## Computed elastic constant C12 and minimum optical phonon frequency of selected crystals of space group P-3m1

The table lists the elastic constant C12 and minimum optical phonon frequency of 12 crystals of space group P-3m1, calculated with PET-OMat-S in UPET.

```
crystal,C12 (GPa),min. optical phonon at Γ (cm⁻¹)
Nb2SiN3,221,64
Ni3RuSi2,203,140
NbAl2Ru3,147,165
Al2CuRu3,143,123
HfTi2CN2,138,123
Ti2Nb4C3,107,44
Ba2LaAl3O9,106,90
Fe5CoSe6,83,35
Au3Sn2Sb4,73,27
Hf4In2CN,69,45
MgSb2C2,53,55
HfPdTe4,22,17
```

The elastic constant C12 and the minimum optical phonon frequency tend to rise together: a higher elastic constant C12 usually goes with a higher minimum optical phonon frequency. Compared with MgSb2C2, Fe5CoSe6 has a higher elastic constant C12 (83 GPa against 53 GPa) but a lower minimum optical phonon frequency (35 cm⁻¹ against 55 cm⁻¹), which runs against the trend. Taking the 3 crystals that contain ruthenium separately, their mean minimum optical phonon frequency is 143 cm⁻¹, compared with 56 cm⁻¹ for the remaining crystals. NbAl2Ru3 has the highest minimum optical phonon frequency in the table, 165 cm⁻¹, and HfPdTe4 has the lowest, 17 cm⁻¹.